Mean nearest-neighbour distance and density of crystals of four elements

This table gives calculated mean nearest-neighbour distance and density for 15 crystals of four elements. The calculations used PBEsol and were run in VASP. The mean atomic mass is set by the formula alone, not by the calculations.

\begin{tabular}{lrrrr}
\hline
crystal & structure & mean atomic mass (u) & mean nearest-neighbour distance (Å) & density (g/cm³) \\
\hline
ZrSiGeN4 & Cm & 35.4 & 1.86 & 5.409 \\
NaBiTeSe & P3m1 & 109.6 & 2.89 & 5.257 \\
Li2La2Si2Sn & Cmc2\_1 & 66.7 & 2.76 & 5.020 \\
Ga2In3Sb2As3 & R3m & 95.2 & 2.60 & 5.557 \\
SrCu3AuSb2 & R3m & 102.7 & 2.72 & 8.604 \\
AlIn3AsP3 & P1 & 67.4 & 2.45 & 4.540 \\
CaZnSi2O6 & C2/c & 25.8 & 1.74 & 3.846 \\
Co2NiCuO4 & P2/m & 38.0 & 1.84 & 6.653 \\
CdAu2SiTe4 & I-42m & 130.6 & 2.63 & 7.183 \\
Al3In5Sb5P3 & Pm & 84.8 & 2.57 & 4.883 \\
SrCaPb2O6 & I-42m & 63.8 & 2.23 & 7.374 \\
AlInSbAs & Pm & 84.6 & 2.58 & 4.920 \\
MgSn2Pb3Se6 & P3m1 & 113.1 & 2.95 & 7.114 \\
CdGePbSe4 & I-4 & 101.2 & 2.50 & 5.544 \\
NaTa2AgO6 & R3 & 58.9 & 2.06 & 8.192 \\
\hline
\end{tabular}

As a rule, a higher mean atomic mass comes with a larger mean nearest-neighbour distance here, with some exceptions. CdGePbSe4 and Li2La2Si2Sn go against this. CdGePbSe4 has the higher mean atomic mass (101.2 u against 66.7 u), yet its mean nearest-neighbour distance is smaller (2.50 Å against 2.76 Å).